**Crystals that contain thallium: elastic constant C12 and transverse speed of sound**

The table below lists the elastic constant C12 and transverse speed of sound of 16 crystals that contain thallium, as calculated with PBEsol in the unnamed plane-wave code.

```json
[
  {"crystal": "Tl2TeS4 (I4/m)", "C12 (GPa)": -4, "transverse speed of sound (km/s)": 1.292},
  {"crystal": "GaTlCu2S4 (I-42m)", "C12 (GPa)": 64, "transverse speed of sound (km/s)": 2.270},
  {"crystal": "InTlS2 (P6_3/mmc)", "C12 (GPa)": 40, "transverse speed of sound (km/s)": 1.921},
  {"crystal": "TlCd2AgSe4 (I-42m)", "C12 (GPa)": 46, "transverse speed of sound (km/s)": 1.485},
  {"crystal": "GaTlTe2 (I4/mcm)", "C12 (GPa)": 19, "transverse speed of sound (km/s)": 1.486},
  {"crystal": "TlAgHg2Te4 (I-42m)", "C12 (GPa)": 36, "transverse speed of sound (km/s)": 1.342},
  {"crystal": "ScTlS2 (P6_3/mmc)", "C12 (GPa)": 33, "transverse speed of sound (km/s)": 2.341},
  {"crystal": "TlCuTe2 (I-42d)", "C12 (GPa)": 39, "transverse speed of sound (km/s)": 1.550},
  {"crystal": "Tl2CuAgTe4 (I-4)", "C12 (GPa)": 38, "transverse speed of sound (km/s)": 1.426},
  {"crystal": "ZnTlF3 (cubic perovskite)", "C12 (GPa)": 64, "transverse speed of sound (km/s)": 2.018},
  {"crystal": "ZnTlAsSe (R3m)", "C12 (GPa)": 38, "transverse speed of sound (km/s)": 1.816},
  {"crystal": "TlHO2 (Pa-3)", "C12 (GPa)": 109, "transverse speed of sound (km/s)": 2.132},
  {"crystal": "TlAgSe2 (I-42d)", "C12 (GPa)": 45, "transverse speed of sound (km/s)": 1.368},
  {"crystal": "Tl3SbSe3 (R3m)", "C12 (GPa)": 13, "transverse speed of sound (km/s)": 1.057},
  {"crystal": "Zr2TlC (P6_3/mmc)", "C12 (GPa)": 72, "transverse speed of sound (km/s)": 3.003},
  {"crystal": "Tl2HgSiTe4 (I-42m)", "C12 (GPa)": 22, "transverse speed of sound (km/s)": 1.199}
]
```

A tendency can be seen for the elastic constant C12 to be higher in those crystals whose transverse speed of sound is higher. ScTlS2 and TlCd2AgSe4 illustrate that the relation is not strict: ScTlS2 has the higher transverse speed of sound of the two (2.341 km/s against 1.485 km/s), yet the lower elastic constant C12 (33 GPa against 46 GPa). Whether each of these crystals can actually be synthesized is not shown by such calculations. Some are known only as hypothetical structures.